A table of maximum shift of a host atom, outward shift of the neighbours and defect formation energy for point defects in crystals that contain aluminium

This table collects calculated values for 10 point defects in crystals that contain aluminium. The properties shown are maximum shift of a host atom, outward shift of the neighbours and defect formation energy, and every value comes from MACE-MPA-0 calculations in MACE.

\begin{tabular}{lrrrrr}
\hline
crystal & crystal structure & defect & max. shift of a host atom (Å) & mean outward shift of neighbours (Å) & defect formation energy (eV) \\
\hline
Al3Ni2Cu & P4mm & Cu-on-Al antisite (next to 8 Al, 1 Cu and 5 Ni), cell of 24 atoms & 0.126 & -0.01 & 0.517 \\
ScAl2GaP4 & P4/mmm & P vacancy (next to 4 Al, 1 Ga and 1 Sc), +3\% biaxial strain in the (001) plane, cell of 31 atoms & 0.201 & 0.18 & 0.661 \\
AlGa2InSb4 & Pmm2 & Al vacancy, cell of 31 atoms & 0.276 & -0.25 & 1.403 \\
Al & fcc & Al vacancy, cell of 26 atoms & 0.025 & -0.03 & 0.690 \\
ScAlN2 & P4/mmm & Sc-on-Al antisite, cell of 32 atoms & 0.089 & 0.08 & -2.272 \\
MgZnAl4O8 & F-43m & O vacancy (next to 3 Al and 1 Zn), cell of 27 atoms & 0.582 & -0.10 & 6.562 \\
GaAlAs2 & R3m & As vacancy (next to 1 Al and 3 Ga), cell of 63 atoms & 0.426 & -0.40 & 2.999 \\
ScAl3O6 & R3 & Sc-on-Al antisite (site 1 of 3), cell of 40 atoms & 0.148 & 0.12 & -0.525 \\
GaAlN2 & P-4m2 & Ga vacancy, cell of 31 atoms & 0.217 & 0.22 & 7.101 \\
Al2H2SO3 & – & S vacancy, sheet, cell of 31 atoms & 1.593 & -1.41 & 0.719 \\
\hline
\end{tabular}

Among these crystals, the defect formation energy is highest for the Ga vacancy in GaAlN2, where it reaches 7.101 eV. It is lowest for the Sc-on-Al antisite in ScAlN2, at -2.272 eV. There is a tendency in the table: where the maximum shift of a host atom is larger, the defect formation energy is usually higher as well. It is a tendency, not a strict law, so some crystals may not follow it. We can see an exception when we compare the S vacancy in Al2H2SO3 with the Ga vacancy in GaAlN2. The S vacancy in Al2H2SO3 has the larger maximum shift of a host atom (1.593 Å against 0.217 Å), and yet its defect formation energy of 0.719 eV is lower than the 7.101 eV of the Ga vacancy in GaAlN2. On average, the defect formation energy is -0.712 eV for the 3 crystals that contain scandium and 2.856 eV for all the others.

The defects here are neutral, and their energies are given for atoms exchanged with the pure elements.